## Computed densities across crystals that contain antimony

We report the densities of 12 crystals that contain antimony, calculated at the SCAN level with VASP. Unlike the other columns, the mean atomic mass follows from the composition.

| crystal | structure | mean atomic mass (u) | density (g/cm³) |
|---|---|---|---|
| SnSb | rock salt | 120.2 | 7.0 |
| InAlSb2 | R3m | 96.3 | 5.0 |
| Sc2Hf4FeSb2 | Amm2 | 122.6 | 10.0 |
| B5Sb2P3 | R3m | 39.0 | 4.6 |
| Sc6FeSb2 | P-62m | 63.2 | 4.8 |
| Li3Sb | Fm-3m | 35.6 | 3.4 |
| In2SbP | P-4m2 | 95.6 | 5.3 |
| InAu4Sb | F-43m | 170.7 | 14.1 |
| YbMg2BiSb | P3m1 | 110.5 | 6.5 |
| ScSb | rock salt | 83.4 | 5.5 |
| GaSb | zinc blende | 95.7 | 5.5 |
| InAgSb2 | P-6m2 | 116.6 | 7.5 |

InAu4Sb shows the highest density in the table, at 14.1 g/cm³, while Li3Sb shows the lowest, at 3.4 g/cm³. Crystals with a higher mean atomic mass tend to have a higher density as well.

InAlSb2 and ScSb go against this trend: InAlSb2 has the higher mean atomic mass of the two (96.3 u against 83.4 u), yet its density is lower (5.0 g/cm³ against 5.5 g/cm³). Although its atoms are heavier, InAlSb2 is the less dense of the two because they take up more room, with a volume per atom of 31.91 Å³ against 25.18 Å³ for ScSb.